# Computed minimum direct gap, ionisation energy, energy above the bulk and electron affinity for single layers that contain chlorine

Listed below are 15 single layers that contain chlorine together with their minimum direct gap, ionisation energy, energy above the bulk and electron affinity. These quantities were computed at the rev-vdW-DF2 level, and Quantum ESPRESSO 7.5 was used for all calculations.

| crystal | minimum direct gap (eV) | ionisation energy (eV) | energy above the bulk (J/m²) | electron affinity (eV) |
|---|---|---|---|---|
| AgPb4ClO4 | 2.8 | 5.671 | 0.473 | 2.97 |
| PbHClO | 3.4 | 6.147 | 0.441 | 2.74 |
| GeSnPCl | 1.4 | 5.772 | 0.292 | 4.65 |
| Ge2NCl | 1.2 | 5.777 | 0.287 | 4.73 |
| ZrNCl | 2.1 | 6.871 | 0.234 | 4.96 |
| CoIrCl6 | 1.1 | 6.507 | 0.231 | 5.40 |
| ZnCl2 | 4.4 | 7.963 | 0.216 | 3.56 |
| ZnGeCl6 | 2.4 | 7.844 | 0.198 | 5.43 |
| MgCl2 | 5.9 | 8.400 | 0.194 | 2.46 |
| CdSnCl4 | 3.4 | 6.965 | 0.194 | 3.97 |
| CdCl2 | 3.8 | 8.131 | 0.192 | 4.34 |
| CdSiCl6 | 3.8 | 7.704 | 0.192 | 3.99 |
| Cd3Br4Cl2 | 3.3 | 7.525 | 0.186 | 4.22 |
| CaCl2 | 6.0 | 8.355 | 0.171 | 2.61 |
| SnPbCl2O2 | 2.5 | 7.162 | 0.159 | 5.06 |

A tendency for the minimum direct gap to be larger in crystals whose ionisation energy is higher can be seen in the table. This tendency does not hold for ZnGeCl6 and PbHClO. Although ZnGeCl6 has the higher ionisation energy of the two (7.844 eV against 6.147 eV), its minimum direct gap, 2.4 eV, is smaller than that of PbHClO, 3.4 eV.